The table below collects the volume per atom and density of 20 crystals of space group I4/mmm, all of which were calculated at the LDA level with GPAW.

```
crystal,volume per atom (Å³),density (g/cm³)
MnGaNi2,11.214,8.96
Li2CN2,11.226,1.59
Sc2InN3,11.297,6.04
Ca2GeO4,11.325,4.54
Zr2HfN3,11.364,9.81
ScNi2Si2,13.201,5.50
VAl3,14.073,3.89
YNi2Si2,14.198,6.14
LaNi2Si2,15.543,6.68
Nb2V,15.556,8.42
LuOs2Si2,15.719,12.92
NbW2,15.839,16.10
Zr2N2O,16.975,4.43
BaCu2S2,17.903,6.09
KRh2P2,18.734,5.44
Zr2Ag,19.871,8.09
BaAl2Si2,20.902,3.93
BaMg2Si2,22.621,3.55
Sn2Pb2Se3S,25.913,7.38
Sr2Bi,36.318,5.86
```

Within this table, the density and the volume per atom show no clear relation to each other. A crystal's density equals its mean atomic mass divided by its volume per atom. When the mass is expressed in u and the volume in Å³, the result is multiplied by 1.6605 to give g/cm³. The largest volume per atom in the set belongs to Sr2Bi (36.318 Å³), and the smallest to MnGaNi2 (11.214 Å³).